For 16 sheets that contain sulfur, the minimum direct gap and electron affinity were calculated with vdW-DF-cx, using SIESTA, and are given in the following table. The structures used here are those obtained earlier by relaxation with PBE+D3(BJ).

| crystal | form | minimum direct gap (eV) | electron affinity (eV) |
|---|---|---|---|
| WS2 | single layer | 2.0 | 3.833 |
| Ga3SeS2 | 2 layers | 1.9 | 3.816 |
| In2SeS | single layer | 1.9 | 4.308 |
| HfS2 | 3 layers | 1.9 | 5.230 |
| W2MoS6 | single layer | 1.9 | 4.112 |
| WMoS4 | single layer | 1.8 | 4.156 |
| MoSeS | 2 layers | 1.7 | 3.760 |
| SnS2 | 5 layers | 1.6 | 5.364 |
| InS | turned 180°, S over In | 1.5 | 4.567 |
| MoTeS | 2 layers | 1.4 | 5.003 |
| Sn2SeS3 | 3 layers | 1.2 | 5.261 |
| ZrHf3S8 | single layer | 1.1 | 5.224 |
| Sn5Se3S7 | single layer | 1.0 | 5.259 |
| ZrHfS4 | 3 layers | 0.9 | 5.362 |
| Ti2Sn3S10 | single layer | 0.9 | 5.585 |
| Hf2TiSnS8 | single layer | 0.9 | 5.805 |

The minimum direct gap and the electron affinity tend to move in opposite directions across the table. The tendency does not hold for SnS2 and ZrHf3S8. With a minimum direct gap of 1.6 eV, SnS2 exceeds ZrHf3S8 (1.1 eV), but the electron affinity of SnS2, 5.364 eV, is larger than that of ZrHf3S8, 5.224 eV. A mean minimum direct gap of 1.9 eV is found for the 3 crystals that contain tungsten, and one of 1.4 eV for the rest.